### Calculated formation energy and volume per atom of crystals of space group Imm2

Calculations with WC in SIESTA were carried out for 13 crystals of space group Imm2. The table gives the resulting formation energy and volume per atom.

```json
[
  {"crystal": "In8Sb6AsP", "formation energy (eV/atom)": -0.0839, "volume per atom (Å³)": 33.122},
  {"crystal": "AlGaIn6Sb6P2", "formation energy (eV/atom)": -0.0909, "volume per atom (Å³)": 31.127},
  {"crystal": "GaIn2SbAs2", "formation energy (eV/atom)": -0.1928, "volume per atom (Å³)": 28.847},
  {"crystal": "AlIn2SbAs2", "formation energy (eV/atom)": -0.2235, "volume per atom (Å³)": 28.842},
  {"crystal": "Cu2SnTe3", "formation energy (eV/atom)": 0.0155, "volume per atom (Å³)": 28.800},
  {"crystal": "Al5Sb4P", "formation energy (eV/atom)": -0.2157, "volume per atom (Å³)": 27.499},
  {"crystal": "Al3In2As4P", "formation energy (eV/atom)": -0.3689, "volume per atom (Å³)": 24.738},
  {"crystal": "Al5As4P", "formation energy (eV/atom)": -0.5037, "volume per atom (Å³)": 22.658},
  {"crystal": "Al3As2P", "formation energy (eV/atom)": -0.5150, "volume per atom (Å³)": 22.436},
  {"crystal": "Ga5As3P2", "formation energy (eV/atom)": -0.3482, "volume per atom (Å³)": 22.083},
  {"crystal": "Hf2SiC", "formation energy (eV/atom)": -0.3638, "volume per atom (Å³)": 14.364},
  {"crystal": "Al3Co", "formation energy (eV/atom)": -0.2319, "volume per atom (Å³)": 13.658},
  {"crystal": "NaTi2O4", "formation energy (eV/atom)": -2.9213, "volume per atom (Å³)": 11.976}
]
```

The formation energy ranges from −2.9213 eV/atom for NaTi2O4 to 0.0155 eV/atom for Cu2SnTe3. A larger volume per atom generally goes together with a higher formation energy in this table. The tendency does not hold for Al5As4P and Al3Co. Although the volume per atom of Al5As4P is larger (22.658 Å³, compared with 13.658 Å³), its formation energy of −0.5037 eV/atom is lower than the −0.2319 eV/atom of Al3Co.